# Calculated volume per atom and formation energy for crystals of space group P4/nbm that contain oxygen

The table below lists the volume per atom and formation energy of 6 crystals of space group P4/nbm that contain oxygen, calculated with SevenNet-0 in SevenNet 0.13.0. The mean atomic mass in the table is not a calculated result but follows directly from the chemical formula.

```
crystal    volume per atom (Å³)  formation energy (eV/atom)  mean atomic mass (u)
BaSn2PbO6                  14.4                     −1.8186                    68
YNbO4                      12.6                     −3.1148                    41
ZrHfO4                     11.3                     −3.4200                    56
ZrGeO4                     10.7                     −2.5022                    38
HfGeO4                     10.4                     −2.6056                    53
ZrSiO4                     10.0                     −2.9868                    31
```

Sorting the table by volume per atom shows the mean atomic mass changing in the same direction in most cases, if not in all. Among the crystals that break the pattern are YNbO4 and ZrHfO4, where a larger volume per atom for YNbO4 (12.6 Å³ against 11.3 Å³) goes with a lower mean atomic mass (41 u against 56 u). At 14.4 Å³, the volume per atom of BaSn2PbO6 is the largest listed, whereas that of ZrSiO4, at 10.0 Å³, is the smallest. Taking only the 3 crystals that contain zirconium, the volume per atom averages 10.7 Å³, whereas the others average 12.5 Å³.